# Calculated maximum shift of a host atom, defect formation energy and outward shift of the neighbours across point defects in crystals that contain sulfur

The table lists the maximum shift of a host atom, defect formation energy and outward shift of the neighbours of 8 point defects in crystals that contain sulfur, which we calculate with PBE+D3(BJ) in the unnamed plane-wave code.

| crystal | crystal structure | defect | max. shift of a host atom (Å) | defect formation energy (eV) | mean outward shift of neighbours (Å) |
|---|---|---|---|---|---|
| Hf3Sn3Te4Se2S6 | P3 | S-on-Se antisite (next to 3 Hf), cell of 36 atoms | 0.03 | −0.5 | −0.03 |
| Mo4Te3Se4S | P3m1 | Se-on-Te antisite (site 1 of 3), cell of 48 atoms | 0.04 | −0.7 | −0.04 |
| WMoS4 | P-3m1 | S-on-W antisite, cell of 48 atoms | 0.06 | 5.7 | 0.02 |
| TaSnSe2S2 | Pm | S-on-Se antisite (next to 2 Sn and 1 Ta), cell of 24 atoms | 0.08 | −0.4 | −0.02 |
| Zr3TiSe7S | P3m1 | Se vacancy (site 3 of 7), cell of 35 atoms | 0.28 | 3.1 | 0.26 |
| BiSb3Te4S2 | R3m | Te vacancy (site 3 of 4), cell of 29 atoms | 0.54 | 1.6 | −0.18 |
| Ta2WMoS8 | Cm | Ta vacancy (site 1 of 2), cell of 23 atoms | 0.64 | 6.1 | 0.08 |
| Hf5Se3S7 | P3m1 | Hf vacancy (site 3 of 5), cell of 44 atoms | 1.88 | 6.6 | 0.26 |

The defect formation energy ranges from −0.7 eV for the Se-on-Te antisite in Mo4Te3Se4S to 6.6 eV for the Hf vacancy in Hf5Se3S7. Crystals with a higher defect formation energy mostly have a larger maximum shift of a host atom as well.

One exception involves the S-on-W antisite in WMoS4 and the Te vacancy in BiSb3Te4S2. The defect formation energy of the S-on-W antisite in WMoS4 is higher (5.7 eV against 1.6 eV), but its maximum shift of a host atom is smaller (0.06 Å against 0.54 Å). Splitting the table, we find a mean defect formation energy of 0.1 eV for the 3 crystals that contain tellurium and of 4.2 eV for all others. The study treats neutral defects only and takes the pure elements as the source and sink of exchanged atoms.